For 9 crystals of space group P-4m2, we calculated volume per atom, density and formation energy with PET-MAD-S 1.6 as implemented in UPET 0.3.1, and the results are collected below.

| crystal | volume per atom (Å³) | density (g/cm³) | formation energy (eV/atom) |
|---|---|---|---|
| Cs2Pb2Br3Cl3 | 39.27 | 4.3 | -1.6863 |
| Ga2SbP | 24.32 | 5.0 | -0.2999 |
| KYCdN2 | 22.61 | 3.9 | -0.4916 |
| NaIn3Sb2Te2 | 36.69 | 4.9 | -0.4913 |
| RbTiCuN2 | 16.82 | 4.4 | -0.6778 |
| Sr3Zr3In2N2 | 22.70 | 5.8 | -0.6719 |
| KCuPbN2 | 19.33 | 5.8 | 0.6620 |
| Al3Ga3Cu2 | 14.76 | 5.9 | 0.0191 |
| ScGaN2 | 12.90 | 4.6 | -1.2044 |

The formation energy and the density move in the same direction for most of these crystals, with a higher formation energy generally meaning a higher density. Look at KYCdN2 and ScGaN2 to see that the rule is not strict: KYCdN2 has a higher formation energy (-0.4916 eV/atom against -1.2044 eV/atom), but a lower density (3.9 g/cm³ against 4.6 g/cm³).

The highest formation energy in the table belongs to KCuPbN2 (0.6620 eV/atom), the lowest to Cs2Pb2Br3Cl3 (-1.6863 eV/atom). The formation energy hardly separates RbTiCuN2 (-0.6778 eV/atom) from Sr3Zr3In2N2 (-0.6719 eV/atom), while the density does: 4.4 g/cm³ for RbTiCuN2, 5.8 g/cm³ for Sr3Zr3In2N2. A mean formation energy of 0.0011 eV/atom holds for the 3 crystals that contain copper, while the rest average -0.8076 eV/atom.